### Maximum atomic spin moment and surface energy for a set of films with (001) faces

This table holds the maximum atomic spin moment and surface energy that I calculated for 10 films with (001) faces. The calculations were done with PBEsol in VASP.

| crystal | crystal structure | film | max. spin moment of an atom (μB) | surface energy (J/m²) |
|---|---|---|---|---|
| Co2Pd(001) | Immm | 4.0 Å | 1.930 | 2.8 |
| Ni4Pd(001) | C2/m | 10.6 Å | 0.771 | 2.8 |
| Fe2MoB4(001) | Immm | 18.8 Å | 1.649 | 2.7 |
| CoPt(001) | C2/m | 4.4 Å | 1.968 | 2.3 |
| NiCu(001) | P4/nmm | 7.0 Å | 0.410 | 1.8 |
| YCrO3(001) | Pnma | 10.4 Å | 2.713 | 1.7 |
| Cr3Se4(001) | C2/m | 11.2 Å | 3.374 | 1.2 |
| Sr2CrO4(001) | I4/mmm | 12.5 Å | 1.757 | 0.6 |
| MnO(001) | rock salt | 6.5 Å | 4.264 | 0.6 |
| EuTe(001) | rock salt | 9.6 Å | 6.631 | 0.4 |

In most cases a larger maximum atomic spin moment goes along with a lower surface energy. This does not hold for Co2Pd(001) and NiCu(001). Although Co2Pd(001) has the larger maximum atomic spin moment (1.930 μB against 0.410 μB), its surface energy of 2.8 J/m² is higher than that of NiCu(001), 1.8 J/m². Likewise, YCrO3(001) does not follow the tendency when compared with Sr2CrO4(001). With 2.713 μB it has the larger maximum atomic spin moment (against 1.757 μB for Sr2CrO4(001)), while its surface energy is higher than that of Sr2CrO4(001), at 1.7 J/m² versus 0.6 J/m². The largest maximum atomic spin moment in the table belongs to EuTe(001) (6.631 μB), the smallest to NiCu(001) (0.410 μB).